The outward shift of the neighbours, defect formation energy and maximum shift of a host atom given here for 13 selenium vacancies are computed values. They come from PET-OMat-S calculations carried out with UPET.

```json
[
  {"crystal": "MgIn4CdSe8", "crystal structure": "F-43m", "defect": "Se vacancy (next to 1 Cd and 3 In), cell of 27 atoms", "mean outward shift of neighbours (Å)": 0.70, "defect formation energy (eV)": 2.079, "max. shift of a host atom (Å)": 1.8},
  {"crystal": "TiSe2", "crystal structure": "–", "defect": "Se vacancy, sheet, cell of 35 atoms", "mean outward shift of neighbours (Å)": 0.40, "defect formation energy (eV)": -0.298, "max. shift of a host atom (Å)": 0.4},
  {"crystal": "Sc2Te2Se", "crystal structure": "–", "defect": "Se vacancy, sheet, cell of 34 atoms", "mean outward shift of neighbours (Å)": 0.35, "defect formation energy (eV)": 3.379, "max. shift of a host atom (Å)": 0.3},
  {"crystal": "K6MnSe4", "crystal structure": "P6_3mc", "defect": "Se vacancy (7-fold site), cell of 43 atoms", "mean outward shift of neighbours (Å)": 0.25, "defect formation energy (eV)": 3.760, "max. shift of a host atom (Å)": 0.3},
  {"crystal": "Cd2TeSe", "crystal structure": "P-4m2", "defect": "Se vacancy, cell of 31 atoms", "mean outward shift of neighbours (Å)": 0.00, "defect formation energy (eV)": 2.537, "max. shift of a host atom (Å)": 0.8},
  {"crystal": "Cd4HgTe3Se2", "crystal structure": "Imm2", "defect": "Se vacancy (site 2 of 2), cell of 29 atoms", "mean outward shift of neighbours (Å)": 0.00, "defect formation energy (eV)": 2.406, "max. shift of a host atom (Å)": 0.9},
  {"crystal": "SrMgSe2", "crystal structure": "R-3m", "defect": "Se vacancy, −1.5% biaxial strain in the (0001) plane, cell of 27 atoms", "mean outward shift of neighbours (Å)": -0.05, "defect formation energy (eV)": 4.275, "max. shift of a host atom (Å)": 0.1},
  {"crystal": "Cd4Te2SeS", "crystal structure": "P3m1", "defect": "Se vacancy, cell of 31 atoms", "mean outward shift of neighbours (Å)": -0.06, "defect formation energy (eV)": 2.594, "max. shift of a host atom (Å)": 1.0},
  {"crystal": "ZnCdSe2", "crystal structure": "P-4m2", "defect": "Se vacancy, +3% biaxial strain in the (001) plane, cell of 31 atoms", "mean outward shift of neighbours (Å)": -0.10, "defect formation energy (eV)": 2.589, "max. shift of a host atom (Å)": 0.7},
  {"crystal": "MgGeSeS", "crystal structure": "R3m", "defect": "Se vacancy, cell of 27 atoms", "mean outward shift of neighbours (Å)": -0.10, "defect formation energy (eV)": 2.414, "max. shift of a host atom (Å)": 0.5},
  {"crystal": "Zn2SeS", "crystal structure": "C222", "defect": "Se vacancy, +0.75% biaxial strain in the (110) plane, cell of 31 atoms", "mean outward shift of neighbours (Å)": -0.14, "defect formation energy (eV)": 3.345, "max. shift of a host atom (Å)": 0.7},
  {"crystal": "Zn4CdSe5", "crystal structure": "R3m", "defect": "Se vacancy (site 3 of 5), cell of 29 atoms", "mean outward shift of neighbours (Å)": -0.22, "defect formation energy (eV)": 3.562, "max. shift of a host atom (Å)": 0.7},
  {"crystal": "Ga2SeS", "crystal structure": "–", "defect": "Se vacancy, sheet, cell of 35 atoms", "mean outward shift of neighbours (Å)": -0.28, "defect formation energy (eV)": 2.345, "max. shift of a host atom (Å)": 0.3}
]
```

No clear trend links the defect formation energy to the outward shift of the neighbours here. The Se vacancy in Sc2Te2Se and the Se vacancy in Zn2SeS have nearly the same defect formation energy, at 3.379 eV and 3.345 eV. Their outward shifts of the neighbours differ clearly, at 0.35 Å and -0.14 Å. All defects are neutral. Their energies refer to atoms exchanged with the pure elements.